Longitudinal speed of sound and lattice parameter a for a set of crystals of the CsCl type that contain zinc

The following table gives calculated values of longitudinal speed of sound and lattice parameter a for 8 crystals of the CsCl type that contain zinc. All values were obtained with PET-OMat-S in UPET 0.3.1.

```
crystal  longitudinal speed of sound (km/s)   a (Å)
HfZn                                    3.9  3.3010
ErZn                                    3.4  3.5355
GdZn                                    3.4  3.6103
LaZn                                    3.2  3.7594
ZnRh                                    5.0  3.0226
YZn                                     4.2  3.5790
ZnIr                                    4.5  3.0346
ZrZn                                    4.7  3.3400
```

The longitudinal speed of sound ranges from 3.2 km/s for LaZn to 5.0 km/s for ZnRh. Crystals with a larger lattice parameter a tend, on the whole, to have a lower longitudinal speed of sound. YZn departs from this trend. Its lattice parameter a is larger than that of HfZn (3.5790 Å against 3.3010 Å), yet its longitudinal speed of sound is higher (4.2 km/s against 3.9 km/s).